## Calculated minimum direct gaps, crystals that contain antimony

For 8 crystals that contain antimony, the minimum direct gaps were calculated with r2SCAN using VASP. The results are tabulated below. The crystal structures had been relaxed with rev-vdW-DF2 before these calculations. The mean atomic mass in the table was not calculated in these runs. It follows from the formula.

| crystal | structure | minimum direct gap (eV) | mean atomic mass (u) |
|---|---|---|---|
| GeBiSb3Te7 | P3m1 | 0.28 | 128.3 |
| SnSb2Te4 | R-3m | 0.24 | 124.7 |
| GeBi2Sb2Se7 | P3m1 | 0.29 | 107.2 |
| GeBiSbSe4 | Cm | 0.35 | 102.8 |
| In2SbCl | P-6m2 | 0.53 | 96.7 |
| GeBiSbS4 | Cm | 0.34 | 75.9 |
| BSb | P-6m2 | 0.32 | 66.3 |
| GaGe2SbS5 | P3m1 | 0.65 | 55.2 |

Crystals with a larger minimum direct gap mostly had a lower mean atomic mass. One case ran the other way: GeBiSbSe4, with the larger minimum direct gap (0.35 eV against 0.32 eV for BSb), had a mean atomic mass of 102.8 u, higher than the 66.3 u of BSb. The largest minimum direct gap in the table was found for GaGe2SbS5, at 0.65 eV. The smallest minimum direct gap was that of SnSb2Te4, at 0.24 eV.